Surface energy and minimum direct gap of films that contain antimony

For 6 films that contain antimony we calculated the surface energy and minimum direct gap with PBE, using FLEUR MaX-R8.1. The results are collected in the table below.

```
crystal       crystal structure    film  surface energy (J/m²)  minimum direct gap (eV)
BaCdSbF(100)             P4/nmm   9.3 Å                   0.45                      0.8
Ba2AgSb(110)            Heusler  14.8 Å                   0.42                      0.5
AlSb(110)           zinc blende  17.6 Å                   0.55                      1.3
Li3Sb(110)                Fm-3m  18.5 Å                   0.54                      0.9
Li2AgSb(100)               Cmcm  12.1 Å                   0.38                      0.4
Ga3SbP2(010)               Imm2  18.2 Å                   0.73                      0.6
```

The surface energy spans a range from 0.38 J/m² for Li2AgSb(100) up to 0.73 J/m² for Ga3SbP2(010). In most rows, a higher surface energy is paired with a larger minimum direct gap. Treat this as a tendency, not a rule. When Ga3SbP2(010) and Li3Sb(110) are compared, the tendency is reversed: Ga3SbP2(010) has the higher surface energy, 0.73 J/m² against 0.54 J/m², yet its minimum direct gap is smaller, 0.6 eV against 0.9 eV. AlSb(110) and Li3Sb(110) are close in surface energy, at 0.55 J/m² and 0.54 J/m², while their minimum direct gap differs noticeably: 1.3 eV for AlSb(110), 0.9 eV for Li3Sb(110).